The following table summarises the density, bulk modulus, mean nearest-neighbour distance and Fermi velocity of 14 crystals of the CsCl type, each calculated with PBEsol as implemented in VASP.

```
crystal  density (g/cm³)  bulk modulus (GPa)  mean nearest-neighbour distance (Å)  mean Fermi velocity (×10⁵ m/s)
LaIn                7.13                54.5                                3.373                           3.321
InTe                7.42                46.3                                3.278                           8.050
NaPb                7.06                26.9                                3.276                          11.856
CaMn                3.34                30.1                                3.130                           2.906
LiSc                2.10                37.9                                2.988                           2.435
LuZn                9.85                75.2                                2.974                           4.046
RhPb               14.04               137.7                                2.877                           3.453
LiZr                4.45                60.9                                2.876                           3.299
HfPt               17.47               198.2                                2.847                           6.240
MgNi                5.05                98.0                                2.607                           4.153
ZnIr               15.92               238.5                                2.594                           4.635
GaFe                8.97               200.5                                2.472                           2.802
NiSi                6.53               193.3                                2.429                           6.875
NiB                 7.46               304.5                                2.158                           5.883
```

The bulk modulus ranges from 26.9 GPa for NaPb to 304.5 GPa for NiB. Looking down the table, one sees that the mean nearest-neighbour distance mostly runs opposite to the bulk modulus: crystals with a higher bulk modulus usually have a smaller mean nearest-neighbour distance. A comparison of LaIn with CaMn runs against this tendency: LaIn has a higher bulk modulus (54.5 GPa against 30.1 GPa), and yet its mean nearest-neighbour distance, 3.373 Å, is larger than the 3.130 Å of CaMn. Here, too, the tendency does not hold for ZnIr compared with NiSi. With 238.5 GPa, ZnIr has the higher bulk modulus of the two (against 193.3 GPa for NiSi), but its mean nearest-neighbour distance, 2.594 Å, is larger than that of NiSi, 2.429 Å. The 3 crystals that contain nickel have a mean bulk modulus of 198.6 GPa, compared with 100.6 GPa for the remaining crystals.